The table lists the volume per atom and formation energy of 12 crystals of space group Cmcm. All values were calculated with PBEsol in SIESTA 5.4.2.

| crystal | volume per atom (Å³) | formation energy (eV/atom) |
|---|---|---|
| MgZr2O5 | 13.51 | -3.3675 |
| MgTi2O5 | 11.41 | -3.1749 |
| Sc2SnO5 | 13.52 | -3.0180 |
| CaMoO3 | 11.10 | -2.4957 |
| BaMoO3 | 13.60 | -2.3738 |
| SrO2 | 17.02 | -2.0955 |
| YScInN3 | 12.90 | -1.4244 |
| KAuO2 | 19.19 | -0.8325 |
| LaAu | 26.18 | -0.7731 |
| CaSi | 23.04 | -0.6288 |
| MnGa6 | 15.45 | -0.0584 |
| FeBi | 20.11 | 0.4980 |

The volume per atom ranges from 11.10 Å³ for CaMoO3 to 26.18 Å³ for LaAu. The data show a tendency for the volume per atom and the formation energy to move together. A crystal with a larger volume per atom mostly has a higher formation energy.

One exception concerns MgZr2O5 and CaMoO3. Of the two, MgZr2O5 has the larger volume per atom, at 13.51 Å³ compared with 11.10 Å³. Its formation energy of -3.3675 eV/atom is nevertheless lower than the -2.4957 eV/atom found for CaMoO3. Averaged over the 7 crystals that contain oxygen, the volume per atom is 14.19 Å³. For the rest of the table the mean is 19.54 Å³.